Calculated change in volume per atom and density of states near the Fermi level for point defects in crystals that contain carbon

The change in volume per atom and density of states near the Fermi level shown for the following 9 point defects in crystals that contain carbon were obtained by calculation, with PBEsol as the method and VASP as the code.

```
crystal  crystal structure                      defect  change in volume (%)  DOS within 0.4 eV of the Fermi level (states/eV per atom)
Hf2CN                 R-3m                    12.5% Ti                -1.959                                                        0.2
HfTa2C3             I4/mmm  Mo-doped, cell of 30 atoms                -1.144                                                        0.3
WSiC2                  R3m   B-doped, cell of 28 atoms                -0.936                                                        0.4
TiVCN                  R3m  Fe-doped, cell of 28 atoms                -0.564                                                        0.5
Hf4CN3                C2/m                    6.25% Zr                 0.274                                                        0.3
TiNbCN                P3m1                     11.1% B                 0.707                                                        0.7
Zr2AlC            P6_3/mmc  Cl-doped, cell of 32 atoms                 0.959                                                        0.4
Nb2PC             P6_3/mmc  Br-doped, cell of 32 atoms                 1.411                                                        0.4
ZrHf2C3               P2/m                     16.7% B                 1.743                                                        0.2
```

Across these entries, the density of states near the Fermi level and the change in volume per atom vary without an evident pattern between them. Of all entries, Hf2CN with 12.5% Ti shows the smallest change in volume per atom, -1.959 %, while ZrHf2C3 with 16.7% B shows the largest, 1.743 %.